The table that follows gathers 7 films that contain magnesium together with their ionisation energy, electron affinity and surface energy. The values are not measured but calculated, with r2SCAN as implemented in GPAW 26.7.0.

| crystal | crystal structure | film | ionisation energy (eV) | electron affinity (eV) | surface energy (J/m²) |
|---|---|---|---|---|---|
| MgO(001) | rock salt | 4.2 Å | 5.47 | 1.48 | 1.09 |
| Sr2MgWO6(100) | I4/m | 5.5 Å | 4.99 | 1.93 | 1.23 |
| BaMgSi(100) | P4/nmm | 9.2 Å | 2.49 | 2.37 | 0.81 |
| MgSe(110) | zinc blende | 12.6 Å | 6.50 | 3.11 | 0.54 |
| MgCd2Te2Se(11-20) | P3m1 | 6.7 Å | 5.72 | 3.47 | 0.34 |
| MgTe(110) | rock salt | 8.4 Å | 5.07 | 3.68 | 0.48 |
| MgCdAsCl(11-20) | P3m1 | 6.6 Å | 5.23 | 4.25 | 0.33 |

Of the crystals in the table, MgCdAsCl(11-20) has the largest electron affinity, 4.25 eV, and MgO(001) the smallest, 1.48 eV. A larger electron affinity goes, in most cases, with a lower surface energy. I note an exception in Sr2MgWO6(100) and MgO(001). Although Sr2MgWO6(100) has a larger electron affinity (1.93 eV) than MgO(001) (1.48 eV), its surface energy of 1.23 J/m² is higher than the 1.09 J/m² found for MgO(001).